# Density and lattice parameter a in crystals with the rutile structure

We calculated the density and lattice parameter a of 6 crystals with the rutile structure. The method was PBE+D3(BJ). The program was CP2K 2026.2. The results are collected in the table below. The average atomic mass is given for reference. It follows from the formula of each crystal.

```
crystal  density (g/cm³)  a (Å)  mean atomic mass (u)
AgF2                5.39  5.025                  48.6
PbO2                9.05  5.048                  79.7
CeO2                6.00  5.122                  57.4
SnO2                6.62  4.807                  50.2
SiO2                4.20  4.202                  20.0
GeO2                6.00  4.465                  34.9
```

A pattern appears when we sort by lattice parameter a. As the lattice parameter a becomes larger, the mean atomic mass mostly becomes higher. Some crystals may break the pattern. The trend has exceptions, and AgF2 and SnO2 are one example. AgF2 has a larger lattice parameter a than SnO2 (5.025 Å versus 4.807 Å). Still, the mean atomic mass of AgF2 is lower (48.6 u versus 50.2 u). Which crystal has the largest lattice parameter a? The answer is CeO2, with 5.122 Å. The smallest lattice parameter a is found for SiO2, with 4.202 Å. Look at AgF2 and PbO2. They nearly share the same lattice parameter a: 5.025 Å against 5.048 Å. But the mean atomic mass of AgF2 is 48.6 u, while that of PbO2 is 79.7 u. Here one element moves down its group: SiO2 4.202 Å, GeO2 4.465 Å, SnO2 4.807 Å, PbO2 5.048 Å. The lattice parameter a becomes larger with every step.